### Calculated distance to the site's neighbours and density of states near the Fermi level of point defects in crystals that contain niobium

For 10 point defects in crystals that contain niobium, the distance to the site's neighbours and density of states near the Fermi level come from calculations with r2SCAN+SOC in the unnamed plane-wave code. The table collects them.

```json
[
  {"crystal": "NbN", "crystal structure": "NiAs type", "defect": "Al-doped, cell of 36 atoms", "mean distance to neighbours (Å)": 2.1629, "DOS within 0.4 eV of the Fermi level (states/eV per atom)": 0.240},
  {"crystal": "NbAlRu2", "crystal structure": "Heusler", "defect": "Cd-doped, cell of 32 atoms", "mean distance to neighbours (Å)": 2.7397, "DOS within 0.4 eV of the Fermi level (states/eV per atom)": 0.241},
  {"crystal": "Nb4N5", "crystal structure": "I4/m", "defect": "5% P", "mean distance to neighbours (Å)": 2.3189, "DOS within 0.4 eV of the Fermi level (states/eV per atom)": 0.264},
  {"crystal": "Nb2Al3Cu", "crystal structure": "P6_3/mmc", "defect": "16.7% Pd", "mean distance to neighbours (Å)": 2.5140, "DOS within 0.4 eV of the Fermi level (states/eV per atom)": 0.332},
  {"crystal": "NbB2", "crystal structure": "P6/mmm", "defect": "W-doped, cell of 54 atoms", "mean distance to neighbours (Å)": 2.4323, "DOS within 0.4 eV of the Fermi level (states/eV per atom)": 0.341},
  {"crystal": "Nb2GaC", "crystal structure": "P6_3/mmc", "defect": "Ge-doped, cell of 32 atoms", "mean distance to neighbours (Å)": 2.9725, "DOS within 0.4 eV of the Fermi level (states/eV per atom)": 0.400},
  {"crystal": "Nb5Si3", "crystal structure": "P6_3/mcm", "defect": "Sb-doped, cell of 32 atoms", "mean distance to neighbours (Å)": 2.8901, "DOS within 0.4 eV of the Fermi level (states/eV per atom)": 0.567},
  {"crystal": "Nb3Au2", "crystal structure": "I4/mmm", "defect": "Ag-doped, cell of 25 atoms", "mean distance to neighbours (Å)": 3.0308, "DOS within 0.4 eV of the Fermi level (states/eV per atom)": 0.627},
  {"crystal": "Nb3Si", "crystal structure": "Pm-3n", "defect": "Sb-doped, cell of 32 atoms", "mean distance to neighbours (Å)": 2.9376, "DOS within 0.4 eV of the Fermi level (states/eV per atom)": 0.987},
  {"crystal": "Nb", "crystal structure": "bcc", "defect": "3.12% Ba", "mean distance to neighbours (Å)": 2.9773, "DOS within 0.4 eV of the Fermi level (states/eV per atom)": 1.310}
]
```

The density of states near the Fermi level and the distance to the site's neighbours tend to rise together. A higher density of states near the Fermi level usually comes with a larger distance to the site's neighbours. An exception to the trend: W-doped NbB2 has a higher density of states near the Fermi level than Cd-doped NbAlRu2 (0.341 states/eV per atom against 0.241 states/eV per atom), but a smaller distance to the site's neighbours (2.4323 Å against 2.7397 Å). The density of states near the Fermi level of Al-doped NbN is 0.240 states/eV per atom, close to the 0.241 states/eV per atom of Cd-doped NbAlRu2. The distance to the site's neighbours, however, is 2.1629 Å for Al-doped NbN and 2.7397 Å for Cd-doped NbAlRu2.